Densities of states near the Fermi level for crystals that contain germanium

Calculations with revPBE in Elk supplied the densities of states near the Fermi level shown here for 9 crystals that contain germanium. Structures used here were relaxed beforehand with PBEsol. The mean atomic mass needs no calculation beyond the formula itself.

```
crystal           DOS within 0.2 eV of the Fermi level (states/eV per atom)  mean atomic mass (u)
SiGe (NiAs type)                                                       0.34                 50.36
NiGe (CsCl type)                                                       0.49                 65.66
MoGe (WC type)                                                         0.38                 84.29
InGe (NiAs type)                                                       0.47                 93.72
ZrGeSb (P4/nmm)                                                        0.34                 95.20
GeSn (NiAs type)                                                       0.50                 95.67
NiPtGe2 (Pmc2_1)                                                       0.28                 99.76
TaGe (NiAs type)                                                       0.48                126.79
PtGe (NiAs type)                                                       0.43                133.86
```

No clear relation between mean atomic mass and density of states near the Fermi level appears in this table. Among all entries, GeSn shows the highest density of states near the Fermi level (0.50 states/eV per atom) and NiPtGe2 the lowest (0.28 states/eV per atom).